**Table: surface energy, work function and density of states near the Fermi level for films with (001) faces**

The table below lists the surface energy, work function and density of states near the Fermi level of 11 films with (001) faces, which I calculated with LDA in CP2K 2026.2.

```json
[
  {"crystal": "Cu(001)", "crystal structure": "fcc", "film": "3.6 Å", "surface energy (J/m²)": 1.946, "work function (eV)": 5.12, "DOS within 0.2 eV of the Fermi level (states/eV per atom)": 0.33},
  {"crystal": "Al(001)", "crystal structure": "fcc", "film": "12.0 Å", "surface energy (J/m²)": 1.082, "work function (eV)": 4.33, "DOS within 0.2 eV of the Fermi level (states/eV per atom)": 0.41},
  {"crystal": "GeSb(001)", "crystal structure": "rock salt", "film": "8.6 Å", "surface energy (J/m²)": 0.491, "work function (eV)": 4.61, "DOS within 0.2 eV of the Fermi level (states/eV per atom)": 0.48},
  {"crystal": "MnSe(001)", "crystal structure": "rock salt", "film": "10.2 Å", "surface energy (J/m²)": 0.546, "work function (eV)": 3.99, "DOS within 0.2 eV of the Fermi level (states/eV per atom)": 0.50},
  {"crystal": "VO2(001)", "crystal structure": "rutile", "film": "5.6 Å", "surface energy (J/m²)": 1.563, "work function (eV)": 5.07, "DOS within 0.2 eV of the Fermi level (states/eV per atom)": 0.51},
  {"crystal": "TiSi2(001)", "crystal structure": "Fddd", "film": "10.7 Å", "surface energy (J/m²)": 2.257, "work function (eV)": 3.90, "DOS within 0.2 eV of the Fermi level (states/eV per atom)": 0.54},
  {"crystal": "Ti2N(001)", "crystal structure": "I4_1/amd", "film": "4.4 Å", "surface energy (J/m²)": 2.177, "work function (eV)": 3.60, "DOS within 0.2 eV of the Fermi level (states/eV per atom)": 0.58},
  {"crystal": "FeB(001)", "crystal structure": "Pnma", "film": "7.9 Å", "surface energy (J/m²)": 3.539, "work function (eV)": 4.95, "DOS within 0.2 eV of the Fermi level (states/eV per atom)": 0.64},
  {"crystal": "TiSiGe(001)", "crystal structure": "C2/c", "film": "6.5 Å", "surface energy (J/m²)": 2.073, "work function (eV)": 4.08, "DOS within 0.2 eV of the Fermi level (states/eV per atom)": 0.95},
  {"crystal": "TiCu(001)", "crystal structure": "P4/nmm", "film": "11.7 Å", "surface energy (J/m²)": 2.898, "work function (eV)": 3.97, "DOS within 0.2 eV of the Fermi level (states/eV per atom)": 1.07},
  {"crystal": "Ni(001)", "crystal structure": "fcc", "film": "5.2 Å", "surface energy (J/m²)": 2.939, "work function (eV)": 5.11, "DOS within 0.2 eV of the Fermi level (states/eV per atom)": 1.55}
]
```

At one end of the range in density of states near the Fermi level stands Ni(001) with 1.55 states/eV per atom, at the other Cu(001) with 0.33 states/eV per atom. Where the surface energy is higher, the density of states near the Fermi level is mostly higher as well. I would point to Cu(001) and MnSe(001) as a case that goes against this. Although Cu(001) has the higher surface energy (1.946 J/m², compared with 0.546 J/m²), its density of states near the Fermi level (0.33 states/eV per atom) is lower than that of MnSe(001) (0.50 states/eV per atom).